### Results for crystals of space group Imm2 that contain sulfur: Poisson's ratio, density and Debye temperature

The table lists Poisson's ratio, density and Debye temperature for 14 crystals of space group Imm2 that contain sulfur, calculated with PET-OMAD-S in UPET.

| crystal | Poisson's ratio | density (g/cm³) | elastic Debye temperature (K) |
|---|---|---|---|
| Hg3SeS2 | 0.3805 | 7.8 | 152.7 |
| Mg3Se2S | 0.3784 | 2.9 | 242.2 |
| Cd3SeS2 | 0.3779 | 5.1 | 195.0 |
| Cd2HgSe2S | 0.3749 | 6.3 | 170.7 |
| MgCd2S3 | 0.3695 | 4.0 | 237.6 |
| Mg3SeS2 | 0.3663 | 2.5 | 288.2 |
| Hg5Te4S | 0.3640 | 7.9 | 132.7 |
| Cd5TeSe2S2 | 0.3625 | 5.5 | 187.2 |
| ZnCdHgS3 | 0.3561 | 5.7 | 223.1 |
| BeCd2SeS2 | 0.3368 | 4.8 | 267.0 |
| Zn3TeSeS | 0.3091 | 5.2 | 263.4 |
| Zn3SeS2 | 0.3074 | 4.6 | 317.6 |
| Zn5TeSe3S | 0.3025 | 5.3 | 270.4 |
| Sc2GeSeS3 | 0.2468 | 3.9 | 383.1 |

Of all entries, Sc2GeSeS3 shows the lowest Poisson's ratio, 0.2468, and Hg3SeS2 the highest Poisson's ratio, 0.3805. As a rule, where the Debye temperature is higher, the Poisson's ratio is lower. Not every pair follows the rule. The Debye temperature of Mg3Se2S is higher than that of Hg5Te4S, 242.2 K against 132.7 K, yet its Poisson's ratio, 0.3784, is higher than that of Hg5Te4S, 0.3640.